For 11 crystals that contain zirconium, the mean nearest-neighbour distance and heat capacity at 300 K given here were calculated with PBEsol, using VASP.

| crystal | structure | mean nearest-neighbour distance (Å) | isobaric heat capacity at 300 K (J/(K·mol of atoms)) |
|---|---|---|---|
| ZrH2 | I4/mmm | 2.065 | 9.89 |
| ZrTi2C3 | I4/mmm | 2.137 | 18.21 |
| ZrO2 | P4_2/nmc | 2.077 | 19.32 |
| Zr2TiN3 | I4/mmm | 2.173 | 19.86 |
| ScZrCo4Si4 | Cmmm | 2.350 | 21.74 |
| Ba2ZrO4 | I4/mmm | 2.252 | 21.99 |
| ZrAlCu2 | Heusler | 2.674 | 23.98 |
| ZrTe | WC type | 2.894 | 24.10 |
| ZrInAu2 | Heusler | 2.909 | 25.31 |
| ZrTi | P4/mmm | 3.004 | 25.38 |
| Zr3Ti | Cu3Au type | 3.090 | 25.46 |

The heat capacity at 300 K is highest for Zr3Ti and lowest for ZrH2, with values of 25.46 J/(K·mol of atoms) and 9.89 J/(K·mol of atoms). Where the heat capacity at 300 K is higher, the mean nearest-neighbour distance is mostly larger as well. For ZrO2 (heat capacity at 300 K 19.32 J/(K·mol of atoms), mean nearest-neighbour distance 2.077 Å) and ZrTi2C3 (heat capacity at 300 K 18.21 J/(K·mol of atoms), mean nearest-neighbour distance 2.137 Å), the tendency fails: the higher heat capacity at 300 K belongs to ZrO2, yet its mean nearest-neighbour distance is smaller.